Calculated band gaps for crystals of space group I-42d

Listed here are 16 crystals of space group I-42d together with their band gaps. The values come from HSE06 calculations run in the unnamed plane-wave code. These calculations start from structures that had already been relaxed with r2SCAN. Mean atomic masses are derived from the formulas and are not outputs of the calculations.

```
crystal     mean atomic mass (u)  band gap (eV)
CdSiAs2                       73           1.43
Zn2SeS                        60           2.84
ZnSiAs2                       61           1.77
SnSe2                         92           2.19
AgPN2                         42           3.36
GaAuSe2                      106           0.23
LiGaS2                        35           4.22
NaPN2                         20           6.16
LiInS2                        46           3.27
Hf2InPt2Sb                   164           1.18
BeGeAs2                       58           1.30
Ti2GaPt2Sb                   113           1.42
AlGaBi2                      129           0.00
Lu2SnTe                      149           0.76
Cd2SeS                        84           1.75
GaAlP2                        40           2.28
```

As a rule, the band gap is smaller where the mean atomic mass is higher, though the trend is not strict. One exception is SnSe2. Its mean atomic mass of 92 u is higher than the 58 u of BeGeAs2, but its band gap, 2.19 eV, is larger than that of BeGeAs2, 1.30 eV.